We calculated the effective hole mass and minimum direct gap of 8 crystals that contain oxygen. The method was vdW-DF-cx. The program was VASP 6.6.1. The results are collected in the table below. Before these calculations, the structures were relaxed. The method used for that step was PBE. The column with the mean atomic mass needs no calculation. You can get it from the formula alone.

```
crystal          hole mass (mₑ)  mean atomic mass (u)  minimum direct gap (eV)
Mg2SiGeO6 (R3)            2.215                 24.53                    4.593
Mg2GeSnO6 (R3)            1.964                 33.59                    3.138
Mg2TiGeO6 (R3)            1.610                 26.51                    3.184
MgGeO2 (C2/m)             1.454                 32.23                    2.651
MgZnO2 (Cm)               0.854                 30.42                    1.894
Mg2Zn3O5 (R3m)            0.808                 32.47                    1.313
KPbCO3F (P-6m2)           0.722                 46.47                    3.756
PbTiO3 (P4mm)             0.585                 60.61                    2.864
```

Which crystal has the largest effective hole mass? The answer is Mg2SiGeO6, with 2.215 mₑ. The smallest effective hole mass is found for PbTiO3, with 0.585 mₑ. A pattern appears when we sort by mean atomic mass. As the mean atomic mass becomes higher, the effective hole mass mostly becomes smaller. Some crystals may break the pattern. Here is one exception. The mean atomic mass of Mg2GeSnO6 is 33.59 u, and that of MgZnO2 is 30.42 u. So Mg2GeSnO6 has the higher mean atomic mass. But the effective hole mass of Mg2GeSnO6 is larger: 1.964 mₑ, compared with 0.854 mₑ for MgZnO2. The table contains 4 crystals that contain germanium. For these, the mean effective hole mass comes to 1.811 mₑ. For all others it comes to 0.742 mₑ.